## Crystals of three elements: formation energy and mean nearest-neighbour distance

We calculate the formation energy and mean nearest-neighbour distance of 16 crystals of three elements with PW91, running GPAW 26.7.0, and collect the results in this table. The mean atomic mass does not come from the calculations. It follows directly from the formula.

| crystal | structure | formation energy (eV/atom) | mean nearest-neighbour distance (Å) | mean atomic mass (u) |
|---|---|---|---|---|
| TiSiO4 | I-4 | -2.9022 | 1.67 | 23 |
| YScN2 | P4/mmm | -1.7864 | 2.35 | 40 |
| HfSiO4 | F-43m | -3.0308 | 1.69 | 45 |
| HfSiO4 | Cmmm | -2.8830 | 1.87 | 45 |
| Ga2CdO4 | spinel | -1.6740 | 2.06 | 45 |
| BaSrF4 | P4/mmm | -3.9177 | 2.59 | 50 |
| Zr3NbC4 | Pm-3m | -0.8907 | 2.32 | 52 |
| KTaO3 | R-3 | -2.6885 | 2.09 | 54 |
| GaInP2 | P3m1 | -0.3041 | 2.46 | 62 |
| NiPdSi | half-Heusler | -0.4448 | 2.40 | 64 |
| LiSbSe2 | P2_1/m | -0.6315 | 2.66 | 72 |
| MnInNi2 | Heusler | -0.0886 | 2.62 | 72 |
| Li2HgSn | F-43m | -0.3411 | 2.97 | 83 |
| TaWC2 | P4/mmm | -0.2304 | 2.21 | 97 |
| TaPbSe2 | P-6m2 | -0.6765 | 2.73 | 137 |
| HgPb2Se3 | P-3m1 | -0.3978 | 3.01 | 142 |

In most cases, a crystal whose formation energy is higher also has a higher mean atomic mass. Compare GaInP2 with TaPbSe2: GaInP2 has a higher formation energy (-0.3041 eV/atom against -0.6765 eV/atom), and still its mean atomic mass is lower (62 u against 137 u).

One more exception comes from YScN2 and BaSrF4. Although YScN2 has the higher formation energy, -1.7864 eV/atom compared with -3.9177 eV/atom, its mean atomic mass of 40 u is lower than the 50 u of BaSrF4. For the 5 crystals that contain oxygen, the formation energy averages -2.6357 eV/atom, compared with -0.8827 eV/atom for the rest.